For 14 crystals of four elements, the net spin moments per atom given here were computed at the HSEsol level using the unnamed plane-wave code. Structural relaxation was carried out beforehand with PBEsol, and the resulting structures were used without further change. Unlike the other columns, the mean atomic mass is obtained from the formula rather than from the calculations.

| crystal | structure | mean atomic mass (u) | net moment per atom (μB) |
|---|---|---|---|
| Ba2Mn2As2O | P6_3/mmc | 79 | 1.429 |
| LuScMn4O8 | C2/m | 41 | 1.286 |
| Ba2Mn3As2O2 | I4/mmm | 69 | 1.084 |
| Cr4InAuS8 | F-43m | 55 | 0.857 |
| LiVMnO4 | Cmcm | 25 | 0.714 |
| La2Co2Se2O3 | I4/mmm | 67 | 0.667 |
| Ba2SmCu3O7 | Pmmm | 56 | 0.377 |
| GaCu4AsO8 | I-4m2 | 38 | 0.286 |
| Cs3Ti2CrF12 | Amm2 | 43 | 0.278 |
| Nb2VMoO8 | Cmm2 | 38 | 0.250 |
| Li4NbCu3O8 | C2/m | 27 | 0.250 |
| Nb2VWO8 | Cmm2 | 46 | 0.244 |
| Sr4RuSbO8 | C2/m | 50 | 0.071 |
| Ba2CrHgS4 | P4/mmm | 82 | 0.000 |

The net spin moment per atom and the mean atomic mass appear to be unrelated for the crystals considered here. The largest net spin moment per atom in the table belongs to Ba2Mn2As2O (1.429 μB), and the smallest to Ba2CrHgS4 (0.000 μB). Splitting the table by whether the crystals contain manganese gives mean net spin moments per atom of 1.128 μB for those 4 and 0.328 μB for the rest. Whether all of these crystals can actually be made is not shown by such calculations, and some are known only on paper.